We ran LDA calculations in VASP 6.6.1 on 8 films with (100) faces, and what you see in the table are the resulting ionisation energy, electron affinity and minimum direct gap. One thing to keep in mind: the structures were relaxed beforehand with a different method, PBEsol.

```
crystal       crystal structure              film  ionisation energy (eV)  electron affinity (eV)  minimum direct gap (eV)
SnO2(100)              P4_2/mnm             7.2 Å                    8.30                    6.71                    1.707
HfSnO4(100)                Cmmm            13.6 Å                    7.84                    6.43                    1.516
SiO2(100)              P4_12_12            10.0 Å                    7.78                    5.65                    2.133
Si3GeC2(100)               Imm2             9.6 Å                    5.50                    4.94                    0.633
GeSn(100)                  Pmma  10.8 Å, H-capped                    4.49                    4.15                    0.480
GePbSeS(100)             Pmn2_1             8.0 Å                    4.85                    4.04                    0.815
Pb2SeS(100)              Pmn2_1             4.3 Å                    5.04                    3.53                    1.677
BaCdAsF(100)             P4/nmm             6.6 Å                    3.78                    3.22                    0.705
```

The minimum direct gap spans from 0.480 eV for GeSn(100) up to 2.133 eV for SiO2(100). There's a tendency here. Where the ionisation energy is higher, the minimum direct gap is usually larger as well. Against the trend, Si3GeC2(100) has a higher ionisation energy than GePbSeS(100), 5.50 eV against 4.85 eV, and a minimum direct gap that is smaller, 0.633 eV against 0.815 eV. The 3 crystals that contain oxygen have a mean minimum direct gap of 1.785 eV, and the rest have one of 0.862 eV.